# Computed density of states near the Fermi level, shear modulus, bulk modulus and elastic constant C11 for crystals that contain zinc

The table below lists the density of states near the Fermi level, shear modulus, bulk modulus and elastic constant C11 of 10 crystals that contain zinc, calculated with LDA in SIESTA.

| crystal | structure | DOS within 0.2 eV of the Fermi level (states/eV per atom) | shear modulus (GPa) | bulk modulus (GPa) | C11 (GPa) |
|---|---|---|---|---|---|
| Zn2BiBr | R3m | 0.17 | 7.3 | 36.34 | 57.99 |
| ZnGaAu | half-Heusler | 0.32 | 10.6 | 109.64 | 117.25 |
| Zn2SbBr | R3m | 0.15 | 10.6 | 40.80 | 68.81 |
| ZrZnAg2 | Heusler | 0.33 | 37.4 | 147.83 | 163.32 |
| ZnCdSn2O4 | P4/mmm | 0.16 | 41.4 | 140.01 | 220.69 |
| TiZn3 | Cu3Au type | 0.73 | 59.8 | 129.88 | 165.64 |
| TiZn2 | cubic Laves | 0.93 | 93.1 | 150.08 | 269.17 |
| NbZn3 | Cu3Au type | 0.32 | 96.8 | 161.34 | 252.26 |
| ZnRh | CsCl type | 0.75 | 97.2 | 223.85 | 298.40 |
| ZnIr | CsCl type | 0.87 | 105.5 | 267.76 | 344.64 |

Of all entries, TiZn2 shows the highest density of states near the Fermi level and Zn2SbBr the lowest, with values of 0.93 states/eV per atom and 0.15 states/eV per atom. A crystal with a higher elastic constant C11 usually also has a higher density of states near the Fermi level, with some exceptions. The trend does not hold for ZnCdSn2O4 and ZnGaAu. Although the elastic constant C11 of ZnCdSn2O4 is higher, at 220.69 GPa compared with 117.25 GPa, its density of states near the Fermi level is lower: 0.16 states/eV per atom against 0.32 states/eV per atom. With an elastic constant C11 of 163.32 GPa for ZrZnAg2 and 165.64 GPa for TiZn3, the two crystals are almost equal in this respect. Their density of states near the Fermi level, however, is 0.33 states/eV per atom and 0.73 states/eV per atom.